### Calculated band gaps for a set of crystals that contain scandium

The following table presents the band gaps of 14 crystals that contain scandium, as calculated with PBE0 using the unnamed plane-wave code. Structural relaxation preceded these calculations and was performed with PBEsol. The mean atomic mass requires no calculation of the crystal, since it is fixed by the chemical formula.

```
crystal             band gap (eV)  mean atomic mass (u)
ScZnInO4 (R3m)               4.20                 41.31
ScAlN2 (R-3m)                2.29                 24.99
ScInN2 (P-3m1)               2.48                 46.95
ScAlN2 (P4/mmm)              2.53                 24.99
ScInN2 (Cm)                  3.22                 46.95
Sc4InN5 (R-3m)               2.18                 36.47
SrSc2ZrO6 (P4/mmm)           3.29                 36.48
Sc2AlGaSiO8 (Cm)             6.21                 26.36
Sc2Al3BN6 (Cm)               3.77                 22.14
KScZr2O6 (Amm2)              5.89                 36.25
ScGaN2 (P4/mmm)              1.34                 35.67
Sc3GaIn2N6 (C2/m)            3.75                 43.19
Sc3Al2InN6 (C2/m)            2.67                 32.31
ScGaN2 (Fd-3m)               3.27                 35.67
```

Among the crystals in the table, Sc2AlGaSiO8 has the largest band gap, at 6.21 eV, and ScGaN2 (P4/mmm) has the smallest band gap, at 1.34 eV. No evident connection between the mean atomic mass and the band gap can be discerned in these data. The crystals KScZr2O6 and ScGaN2 (Fd-3m) are almost equal in mean atomic mass (36.25 u and 35.67 u) but distinctly different in band gap (5.89 eV and 3.27 eV).